Calculated c-axis phonon-limited resistivity at 300 K and electron mean free path at 300 K for crystals that contain titanium

In this experiment 13 crystals that contain titanium were calculated with PBEsol in the unnamed code, and their c-axis phonon-limited resistivity at 300 K and electron mean free path at 300 K are set out below.

| crystal | structure | c-axis phonon-limited resistivity at 300 K (μΩ cm) | electron mean free path at 300 K (nm) |
|---|---|---|---|
| HfTiC2 | I4_1/amd | 15.56 | 18.2 |
| TiAl2Pt | P4/mmm | 20.03 | 13.7 |
| TiMoN | P3m1 | 14.30 | 7.5 |
| TiAlC2 | R-3m | 22.64 | 6.9 |
| Ti3C2 | P-3m1 | 66.81 | 6.2 |
| TiTa3C4 | I4/mmm | 16.59 | 5.8 |
| TiTaCN | P4/mmm | 15.00 | 4.5 |
| TiVC2 | P4/mmm | 20.52 | 4.3 |
| Zr2TiNbN4 | P-6m2 | 21.05 | 3.7 |
| HfTi3N4 | P4/mmm | 23.85 | 3.4 |
| Ti3InN2 | P6_3/mmc | 64.42 | 3.1 |
| TiCuAg | P3m1 | 82.74 | 2.9 |
| Ti3Al2RuN2 | P3m1 | 221.55 | 2.3 |

No crystal in the table exceeds HfTiC2 in electron mean free path at 300 K (18.2 nm), and none falls below Ti3Al2RuN2 (2.3 nm). On the whole, the electron mean free path at 300 K is shorter where the c-axis phonon-limited resistivity at 300 K is higher.

Ti3C2 and Zr2TiNbN4 do not fit the pattern. With 66.81 μΩ cm, Ti3C2 has a higher c-axis phonon-limited resistivity at 300 K than Zr2TiNbN4 with 21.05 μΩ cm, yet the electron mean free path at 300 K of Ti3C2 (6.2 nm) is longer than that of Zr2TiNbN4 (3.7 nm). Dividing the table by whether the crystals contain nitrogen gives a mean electron mean free path at 300 K of 4.1 nm for the 6 that do and 8.3 nm for those that do not.